Calculated values of band gaps are reported here for 9 crystals that contain oxygen. They were obtained with ABINIT at the G0W0@PBE level. The structures employed here were taken from earlier relaxations performed with PBE. The mean atomic mass listed in the table is not a calculated quantity but follows directly from the chemical formula.

```json
[
  {"crystal": "PbTiO3", "structure": "Amm2", "mean atomic mass (u)": 61, "band gap (eV)": 3.75},
  {"crystal": "LaScO3", "structure": "P3m1", "mean atomic mass (u)": 46, "band gap (eV)": 5.28},
  {"crystal": "ZrO2", "structure": "P4_2/nmc", "mean atomic mass (u)": 41, "band gap (eV)": 5.56},
  {"crystal": "SrTiO3", "structure": "R3m", "mean atomic mass (u)": 37, "band gap (eV)": 3.72},
  {"crystal": "SnSiO4", "structure": "F-43m", "mean atomic mass (u)": 35, "band gap (eV)": 5.77},
  {"crystal": "KNO3", "structure": "R3m", "mean atomic mass (u)": 20, "band gap (eV)": 7.33},
  {"crystal": "LiNO3", "structure": "R3m", "mean atomic mass (u)": 14, "band gap (eV)": 6.76},
  {"crystal": "NaHO", "structure": "Cmcm", "mean atomic mass (u)": 13, "band gap (eV)": 5.72},
  {"crystal": "BeO", "structure": "wurtzite", "mean atomic mass (u)": 13, "band gap (eV)": 10.10}
]
```

- BeO shows the largest band gap of all entries, 10.10 eV. At the other end of the range lies SrTiO3, with 3.72 eV.
- Crystals with a higher mean atomic mass generally have a smaller band gap, although the trend is not without exceptions.
- KNO3 and NaHO provide a counterexample. The mean atomic mass of KNO3 is higher (20 u against 13 u), but the band gap of KNO3 is larger (7.33 eV against 5.72 eV).
- LaScO3 and SrTiO3 also run counter to the trend: although the mean atomic mass of LaScO3 is higher (46 u compared with 37 u), its band gap, at 5.28 eV, is larger than that of SrTiO3, at 3.72 eV.